## Films with (110) faces, calculated work function and maximum atomic spin moment

The table below holds work function and maximum atomic spin moment for 12 films with (110) faces. All values were calculated with PBEsol using the unnamed code.

| crystal | crystal structure | film | work function (eV) | max. spin moment of an atom (μB) |
|---|---|---|---|---|
| Ni5Pd3Pt2(110) | – | 9 Å, Pt at the surface | 5.444 | 0.8 |
| NbVO4(110) | I4_1md | 9.4 Å | 5.275 | 1.4 |
| MnCo3(110) | P4/mmm | 7.9 Å | 4.926 | 3.4 |
| FeCo2Ni3(110) | P4mm | 5.2 Å | 4.910 | 2.9 |
| CoNiCu(110) | I4mm | 3.5 Å | 4.901 | 1.8 |
| Fe3Co5Ag2(110) | – | 10 Å, Ag at the surface | 4.867 | 2.7 |
| Ni5Cu2Pd3(110) | – | 9 Å, Cu at the surface | 4.855 | 0.7 |
| VCrAs2(110) | Pmc2_1 | 14.4 Å | 4.805 | 1.6 |
| MnFeNiPt(110) | P4mm | 7.6 Å | 4.748 | 3.9 |
| CoCu2(110) | I4/mmm | 6.9 Å | 4.705 | 1.8 |
| Ti3Mn3Rh3Ge2Sn(110) | – | 13 Å, Sn at the surface | 4.353 | 2.6 |
| MnAlCoSn(110) | – | 8 Å, Sn at the surface | 4.349 | 2.4 |

Work function and maximum atomic spin moment show no consistent trend here.